The following table summarises the band gap, electron affinity and ionisation energy of 10 sheets that contain germanium, each calculated with HSE06@PBE as implemented in GPAW 26.7.0. The crystal structures used here had been relaxed beforehand with PBE+D3(BJ).

| crystal | form | band gap (eV) | electron affinity (eV) | ionisation energy (eV) |
|---|---|---|---|---|
| ZnGeBr6 | single layer | 2.479 | 5.273 | 7.8 |
| SiGe2P3 | single layer | 2.461 | 3.556 | 6.0 |
| CdGeI4 | 2 layers | 2.607 | 3.655 | 6.3 |
| SiGe5P6 | single layer | 2.364 | 3.640 | 6.0 |
| Hg2GeO4 | 2 layers | 3.696 | 4.272 | 8.0 |
| GeP | 3 layers | 0.988 | 3.948 | 4.9 |
| GeSn2Se6 | 3 layers | 0.898 | 5.319 | 6.2 |
| GeS2 | 3 layers | 2.269 | 4.078 | 6.3 |
| GeSnS4 | 2 layers | 1.614 | 5.407 | 7.0 |
| Ge2CO2 | 2 layers | 2.905 | 5.562 | 8.5 |

Looking down the table, one sees that the electron affinity mostly follows the ionisation energy: crystals with a higher ionisation energy usually have a larger electron affinity. The trend does not hold for Hg2GeO4 and GeSn2Se6. Although Hg2GeO4 has the higher ionisation energy of the two (8.0 eV against 6.2 eV), its electron affinity is smaller than that of GeSn2Se6 (4.272 eV against 5.319 eV).